Listed are 6 films that contain gallium with their surface energy and minimum direct gap, all computed at the PBEsol level in Quantum ESPRESSO.

```
crystal            crystal structure    film  surface energy (J/m²)  minimum direct gap (eV)
Ga2PN(11-20)                    P3m1   7.0 Å                   0.42                     1.09
Al2GaInSb2P2(010)                 Cm   6.2 Å                   0.54                     0.70
Ga4InAs2P3(11-20)                R3m   4.0 Å                   0.58                     1.85
Al2Ga2InP5(11-20)                R3m   3.9 Å                   0.69                     2.03
Ga5As4P(11-20)                   R3m   7.9 Å                   0.70                     1.40
NbGaO4(110)                     C2/m  10.8 Å                   0.78                     3.46
```

A higher surface energy tends to go with a larger minimum direct gap. Al2GaInSb2P2(010) is an exception: its surface energy is higher than that of Ga2PN(11-20) (0.54 J/m² against 0.42 J/m²), yet its minimum direct gap is smaller (0.70 eV against 1.09 eV). Of these crystals, NbGaO4(110) has the largest minimum direct gap, at 3.46 eV, and Al2GaInSb2P2(010) the smallest minimum direct gap, at 0.70 eV.